Computed distance to the site's neighbours and change in volume per atom across point defects in crystals that contain arsenic

Calculations with PBEsol in GPAW give the distance to the site's neighbours and change in volume per atom of 13 point defects in crystals that contain arsenic, collected in the table below.

```
crystal      crystal structure                      defect  mean distance to neighbours (Å)  change in volume (%)
Sr2AgPtAs2               P-6m2  Cd-doped, cell of 24 atoms                           2.5512                   0.8
MoAs2                     C2/m                      25% Ta                           2.8062                   1.8
Al4SbAs3                 P-43m  Se-doped, cell of 32 atoms                           2.5604                  -1.7
AlIn2SbAs2                P3m1  Hg-doped, cell of 24 atoms                           2.7227                   1.1
In5As3P2                   R3m   C-doped, cell of 30 atoms                           2.2232                  -3.3
Al2In3As2P3                 Cm                    16.7% Si                           2.5509                   0.6
AlGa2Sb2As                P3m1  Te-doped, cell of 24 atoms                           2.7376                   1.0
Ga2InAs3                 I-4m2  Sn-doped, cell of 30 atoms                           2.6303                   1.1
InAs               zinc blende  Ca-doped, cell of 32 atoms                           2.7991                   1.4
B6As                      R-3m  Te-doped, cell of 28 atoms                           2.1033                   2.9
BaAuAs                P6_3/mmc  Ca-doped, cell of 24 atoms                           3.3761                  -2.0
In4SbAs3                 P-43m  Se-doped, cell of 32 atoms                           2.7350                  -0.1
Ga2SbAs                   P3m1  Ge-doped, cell of 36 atoms                           2.4442                  -1.3
```

Looking at change in volume per atom alone, Te-doped B6As leads with 2.9 %, and C-doped In5As3P2 trails with -3.3 %. No clear pattern links distance to the site's neighbours and change in volume per atom among these crystals. Cd-doped Sr2AgPtAs2 and Se-doped Al4SbAs3 have nearly the same distance to the site's neighbours, 2.5512 Å and 2.5604 Å, but clearly different changes in volume per atom: 0.8 % and -1.7 %.